Electron affinity and ionisation energy of films with (11-20) faces

The table below lists the electron affinity and ionisation energy of 10 films with (11-20) faces, calculated with r2SCAN in GPAW. The crystal structures were relaxed beforehand with a different method, LDA.

```
crystal,crystal structure,film,electron affinity (eV),ionisation energy (eV)
NaYF4(11-20),R-3m,7.7 Å,0.8,7.82
NaAlSeS(11-20),R3m,16.2 Å,2.7,5.11
GaInBiAs(11-20),P3m1,4.3 Å,3.5,5.11
Ga3SbAsP(11-20),P3m1,4.0 Å,3.6,5.43
GaP(11-20),wurtzite,7.6 Å,3.8,5.81
Al2BiAs(11-20),R3m,8.4 Å,4.0,4.92
CdHgTeSe(11-20),P3m1,8.8 Å,4.2,5.63
Ge3C(11-20),P3m1,7.1 Å,4.4,4.51
GaBP2(11-20),R3m,7.0 Å,4.6,5.59
BeGeAs2(11-20),R3m,7.6 Å,4.8,5.17
```

I don't see a clear connection between the ionisation energy and the electron affinity in these results. Compare NaAlSeS(11-20) and BeGeAs2(11-20). Their ionisation energies are 5.11 eV and 5.17 eV, nearly equal, but their electron affinities are 2.7 eV and 4.8 eV.